### Formation energy, net spin moment per atom and band gap on the k-point mesh for a set of crystals of space group Cmcm that contain fluorine

We calculated the formation energy, net spin moment per atom and band gap on the k-point mesh for 15 crystals of space group Cmcm that contain fluorine using PBE+U in VASP 6.6.1, and the results are gathered in the table. Zero stands for any gap under 0.1 eV. Unlike the other columns, the mean atomic mass comes from the formula alone and needs no calculation.

```
crystal   mean atomic mass (u)  formation energy (eV/atom)  net moment per atom (μB)  gap on the k-point mesh (eV)
RbHfFeF7                 45.28                      −3.540                     0.400                           4.4
CsRbVF5                  45.54                      −3.131                     0.250                           2.5
NiAu2F5                  68.45                      −1.375                     0.000                           0.0
LiMn2F5                  26.48                      −2.994                     0.000                           3.7
VMnTlF7                  44.32                      −2.828                     0.600                           1.7
CsNiSnF7                 44.33                      −2.718                     0.200                           3.6
HfMnInF7                 48.12                      −3.394                     0.500                           4.2
FeWO3F2                  46.53                      −2.344                     0.000                           3.0
CrTl2F5                  69.47                      −2.580                     0.000                           3.2
KHfFeF7                  40.64                      −3.537                     0.400                           4.3
VTlCdF7                  50.07                      −2.681                     0.100                           2.0
RbZrCoF7                 36.86                      −3.402                     0.300                           3.2
ZrMnTlF7                 48.35                      −3.401                     0.500                           4.7
LiV2AgF8                 30.72                      −2.740                     0.333                           1.8
GaCoF5                   31.95                      −2.637                     0.000                           3.5
```

The net spin moment per atom mostly runs against the formation energy. Crystals whose formation energy is higher generally show a smaller net spin moment per atom. VMnTlF7 runs against this trend. Its formation energy is higher than that of RbZrCoF7 (−2.828 eV/atom against −3.402 eV/atom), yet its net spin moment per atom is larger (0.600 μB against 0.300 μB). CsNiSnF7 is another exception. Its formation energy is higher than that of LiMn2F5 (−2.718 eV/atom against −2.994 eV/atom), yet its net spin moment per atom, at 0.200 μB, is larger than the 0.000 μB of LiMn2F5. Averaged over the 3 crystals that contain hafnium, the net spin moment per atom is 0.433 μB, compared with 0.190 μB for the rest.